### Crystals that contain titanium and their densities of states near the Fermi level

We calculate the densities of states near the Fermi level of 14 crystals that contain titanium with WC in SIESTA, and the following table reports the results. All structures enter these calculations after a prior relaxation with PBEsol. We derive the mean atomic mass from the formula alone, not from the calculations.

| crystal | structure | DOS within 0.2 eV of the Fermi level (states/eV per atom) | mean atomic mass (u) |
|---|---|---|---|
| HfTi2CN2 | P3m1 | 0.35 | 52.4 |
| Ti2Si3Ge | C2 | 0.36 | 42.1 |
| Ti3TaSi4 | Pmmm | 0.59 | 54.6 |
| TiCr2MoN4 | P2/m | 0.49 | 38.0 |
| TiMnRh2 | Heusler | 0.32 | 77.2 |
| Ti2WMoSi4 | Pmm2 | 0.43 | 61.0 |
| Ti3Co3SiGe2 | P-6 | 0.78 | 54.9 |
| TiFePb2O6 | P4/mmm | 0.16 | 61.4 |
| ZrTiSi4 | F222 | 0.35 | 41.9 |
| Zr2Ti2CN3 | R3m | 0.33 | 41.5 |
| TiPdSi2 | Pmc2_1 | 0.43 | 52.6 |
| TiSi2 | Fddd | 0.36 | 34.7 |
| HfTi2TaSi4 | Pmmm | 0.57 | 70.9 |
| HfTi2NiSi4 | P4/mmm | 0.58 | 55.7 |

Ti3Co3SiGe2 shows the highest density of states near the Fermi level in the table (0.78 states/eV per atom), while TiFePb2O6 shows the lowest (0.16 states/eV per atom). The data reveal no systematic link between the mean atomic mass and the density of states near the Fermi level. The mean density of states near the Fermi level is 0.49 states/eV per atom among the 9 crystals that contain silicon and 0.33 states/eV per atom among the others.